## Volume per atom and density of crystals of space group R-3m

Calculations with r2SCAN in the unnamed code give the volume per atom and density of 9 crystals of space group R-3m, collected in the table below.

| crystal | volume per atom (Å³) | density (g/cm³) |
|---|---|---|
| Be | 7.9 | 1.9 |
| LuGaN2 | 11.4 | 10.0 |
| Rh | 13.8 | 12.4 |
| MgIn2N2 | 14.6 | 6.4 |
| CuAu | 14.8 | 14.6 |
| LuGaP2 | 19.1 | 6.7 |
| LuGaAs2 | 21.2 | 7.7 |
| NaI | 33.9 | 3.7 |
| Sr2TeSe | 34.2 | 4.6 |

No clear pattern links density and volume per atom among these crystals. Every density in this comparison comes from one relation, the mean atomic mass divided by the volume per atom. Expressed in u and Å³, the ratio times 1.6605 gives g/cm³.

CuAu tops the list for density with 14.6 g/cm³, while Be comes last with 1.9 g/cm³. Along LuGaN2 10.0 g/cm³, LuGaP2 6.7 g/cm³, LuGaAs2 7.7 g/cm³, with a single element moving down its group, the density shifts back and forth rather than in one direction.